Here are 10 boron-doped crystals with their change in volume per atom and distance to the site's neighbours. The values come from MACE-MPA-0 calculations run in MACE.

```json
[
  {"crystal": "ZrN", "crystal structure": "rock salt", "defect": "B-doped, cell of 32 atoms", "change in volume (%)": 0.883, "mean distance to neighbours (Å)": 2.33},
  {"crystal": "Hf4CN3", "crystal structure": "Cmmm", "defect": "B-doped, cell of 32 atoms", "change in volume (%)": 1.021, "mean distance to neighbours (Å)": 2.31},
  {"crystal": "GaCuSe2", "crystal structure": "I-42d", "defect": "B-doped, cell of 40 atoms", "change in volume (%)": -2.463, "mean distance to neighbours (Å)": 2.14},
  {"crystal": "Si8Ge3Sn", "crystal structure": "Cm", "defect": "B-doped, cell of 24 atoms", "change in volume (%)": -3.542, "mean distance to neighbours (Å)": 2.13},
  {"crystal": "AlP", "crystal structure": "zinc blende", "defect": "B-doped, cell of 54 atoms", "change in volume (%)": -1.633, "mean distance to neighbours (Å)": 2.11},
  {"crystal": "Si", "crystal structure": "diamond", "defect": "B-doped, cell of 32 atoms", "change in volume (%)": -3.067, "mean distance to neighbours (Å)": 2.08},
  {"crystal": "Ti2Si3C5", "crystal structure": "Cm", "defect": "B-doped, cell of 30 atoms", "change in volume (%)": 0.380, "mean distance to neighbours (Å)": 2.04},
  {"crystal": "SiC", "crystal structure": "wurtzite", "defect": "B-doped, +1.5% biaxial strain in the (0001) plane, cell of 36 atoms", "change in volume (%)": 0.227, "mean distance to neighbours (Å)": 1.94},
  {"crystal": "SiC4", "crystal structure": "R3m", "defect": "B-doped, cell of 40 atoms", "change in volume (%)": 0.268, "mean distance to neighbours (Å)": 1.87},
  {"crystal": "Si3Ge3N8", "crystal structure": "P-6", "defect": "B-doped, cell of 28 atoms", "change in volume (%)": -2.456, "mean distance to neighbours (Å)": 1.62}
]
```

B-doped ZrN has the largest distance to the site's neighbours in the table (2.33 Å), and B-doped Si3Ge3N8 has the smallest distance to the site's neighbours (1.62 Å). The change in volume per atom and the distance to the site's neighbours don't appear to be related in any obvious way here.

Compare B-doped GaCuSe2 (change in volume per atom -2.463 %, distance to the site's neighbours 2.14 Å) with B-doped Si3Ge3N8 (change in volume per atom -2.456 %, distance to the site's neighbours 1.62 Å): close in the first, clearly apart in the second. Split the table by whether the crystals contain silicon: the 6 that do average 1.95 Å in distance to the site's neighbours, the others 2.22 Å.